Calculations with rVV10 in the unnamed plane-wave code gave the mean nearest-neighbour distance and lattice parameter c of 11 crystals of the CdI2 type shown in the table.

| crystal | mean nearest-neighbour distance (Å) | c (Å) |
|---|---|---|
| HfO2 | 2.1240 | 4.572 |
| SnO2 | 2.1352 | 4.482 |
| NiSe2 | 2.4339 | 5.016 |
| MnCl2 | 2.5556 | 5.740 |
| PtSe2 | 2.5723 | 5.150 |
| PdSe2 | 2.5793 | 4.966 |
| CoBr2 | 2.6098 | 6.021 |
| ReTe2 | 2.7478 | 6.270 |
| MoTe2 | 2.7797 | 7.175 |
| SnCl2 | 2.8975 | 5.624 |
| SnI2 | 3.2346 | 6.939 |

The largest lattice parameter c in the table is that of MoTe2 (7.175 Å), the smallest that of SnO2 (4.482 Å). In most cases, the larger the mean nearest-neighbour distance, the larger the lattice parameter c. The tendency does not hold for PdSe2 compared with MnCl2. Although PdSe2 has the larger mean nearest-neighbour distance (2.5793 Å, against 2.5556 Å for MnCl2), its lattice parameter c of 4.966 Å is smaller than the 5.740 Å of MnCl2. The 3 crystals that contain selenium have a mean lattice parameter c of 5.044 Å. For the others, the mean is 5.853 Å. For NiSe2 5.016 Å, PdSe2 4.966 Å, PtSe2 5.150 Å, where only one element changes down its group, lattice parameter c does not move in one direction throughout.